Listed below are the band gap, lattice parameter c and volume per atom of 9 crystals of space group R32. All values were obtained from WC calculations in GPAW. As is usual for WC, the calculated band gaps are expected to be smaller than measured gaps.

```
crystal,band gap (eV),c (Å),volume per atom (Å³)
AlGaO3,3.8,13.292,9.31
LaYGa2O6,3.6,13.149,11.54
CaHfS3,1.6,17.665,22.95
CaZrS3,1.4,17.745,23.19
AlGaS3,1.3,16.478,17.67
Al5W,0.0,13.131,15.25
TaAl5,0.0,13.281,16.08
Al5Mo,0.0,13.103,15.25
TiAl5,0.0,13.377,16.06
```

With some exceptions, the crystals with a larger volume per atom are also those with a larger lattice parameter c. Al5W and AlGaO3 do not follow this trend. Al5W has the larger volume per atom (15.25 Å³ against 9.31 Å³), but its lattice parameter c is smaller (13.131 Å against 13.292 Å). With 17.745 Å, the lattice parameter c of CaZrS3 is the largest in the set. With 13.103 Å, that of Al5Mo is the smallest.